# Crystals that contain oxygen and their minimum optical phonon frequency, maximum zone-centre phonon frequency without LO shift and minimum direct gap

This table covers 8 crystals that contain oxygen. For each crystal it gives the minimum optical phonon frequency, maximum zone-centre phonon frequency without LO shift and minimum direct gap. The values come from calculations with PBE+rVV10L in VASP 6.6.1.

| crystal | structure | min. optical phonon at Γ (cm⁻¹) | max. phonon at Γ, no LO shift (cm⁻¹) | minimum direct gap (eV) |
|---|---|---|---|---|
| SiCO4 | F-43m | −220.55 | 1291.0 | 5.58 |
| TiSiO4 | F-43m | −33.87 | 1058.8 | 4.24 |
| SnPbO3 | cubic perovskite | −108.33 | 654.6 | 2.19 |
| WO3 | ReO3 type | −266.54 | 569.2 | 1.65 |
| HfPbO3 | cubic perovskite | −102.98 | 562.4 | 2.43 |
| PbZrO3 | cubic perovskite | −123.83 | 537.0 | 2.39 |
| PbTiO3 | cubic perovskite | −162.44 | 474.3 | 1.60 |
| K3AuO | Pm-3m | 48.57 | 237.6 | 0.53 |

The minimum direct gap and the maximum zone-centre phonon frequency without LO shift tend to rise together. There may be exceptions. The tendency does not hold for HfPbO3 and SnPbO3. The minimum direct gap of HfPbO3 is 2.43 eV, that of SnPbO3 is 2.19 eV. The maximum zone-centre phonon frequency without LO shift of HfPbO3 is 562.4 cm⁻¹, that of SnPbO3 is 654.6 cm⁻¹, so it is lower for HfPbO3. PbZrO3 and WO3 also depart from the tendency: PbZrO3 has the larger minimum direct gap (2.39 eV against 1.65 eV), yet its maximum zone-centre phonon frequency without LO shift is lower (537.0 cm⁻¹ against 569.2 cm⁻¹). The largest minimum direct gap in the table belongs to SiCO4, at 5.58 eV. The smallest belongs to K3AuO, at 0.53 eV.

Check the phonon table for negative frequencies. Each one stands for an imaginary frequency. Their presence means that this form of the structure is not stable.